The table below lists the volume per atom and band gap of 13 crystals of space group P2_1 that contain oxygen, all calculated with PBEsol in GPAW 26.7.0.

| crystal | volume per atom (Å³) | band gap (eV) |
|---|---|---|
| TiNbNO3 | 10.1 | 2.0 |
| VWO4 | 10.4 | 0.0 |
| ScTaO4 | 10.8 | 3.1 |
| HfNbNO3 | 11.0 | 2.5 |
| ZrNbNO3 | 11.1 | 2.5 |
| AlNO4 | 11.1 | 5.4 |
| SnCO4 | 11.3 | 1.8 |
| ZrHfSn2O8 | 12.4 | 2.6 |
| TiGeN2O | 15.5 | 2.5 |
| AlPO4 | 15.7 | 5.6 |
| SiGeP2O | 18.6 | 0.9 |
| SiGeAs2O | 20.3 | 0.6 |
| HfSiO4 | 23.4 | 4.9 |

Among the crystals listed, HfSiO4 has the largest volume per atom, at 23.4 Å³, while TiNbNO3 has the smallest, at 10.1 Å³. The band gaps and volumes per atom listed here do not follow each other in any evident way. The series TiNbNO3 10.1 Å³, ZrNbNO3 11.1 Å³, HfNbNO3 11.0 Å³ shows no steady trend in the volume per atom as one element moves down its group. A mean volume per atom of 20.8 Å³ is found for the 3 crystals that contain silicon, against 11.9 Å³ for all other entries.